The following table holds calculated electron–phonon coupling constant and density of states near the Fermi level for 13 crystals of two elements. The calculations used r2SCAN and were run in the unnamed plane-wave code.

| crystal | structure | electron–phonon coupling λ | DOS within 0.2 eV of the Fermi level (states/eV per atom) |
|---|---|---|---|
| GaTe | rock salt | 0.77 | 0.387 |
| NiRu5 | P-6m2 | 0.47 | 0.927 |
| NiTe | NiAs type | 0.53 | 0.602 |
| Ag3Sb | P-3m1 | 0.82 | 0.300 |
| Ni3Sn | I4/mmm | 0.15 | 0.613 |
| VGe2 | P6_222 | 0.53 | 0.577 |
| Sc2N | I4_1/amd | 0.56 | 0.935 |
| W2C | P-31m | 1.15 | 0.536 |
| Al5Mo | R32 | 0.32 | 0.249 |
| CoTe | NiAs type | 0.36 | 0.724 |
| SnSb | I4mm | 0.42 | 0.302 |
| In3Ni2 | P-3m1 | 0.16 | 0.332 |
| LaCu5 | P6/mmm | 0.50 | 0.643 |

No tendency connects the electron–phonon coupling constant with the density of states near the Fermi level among these crystals.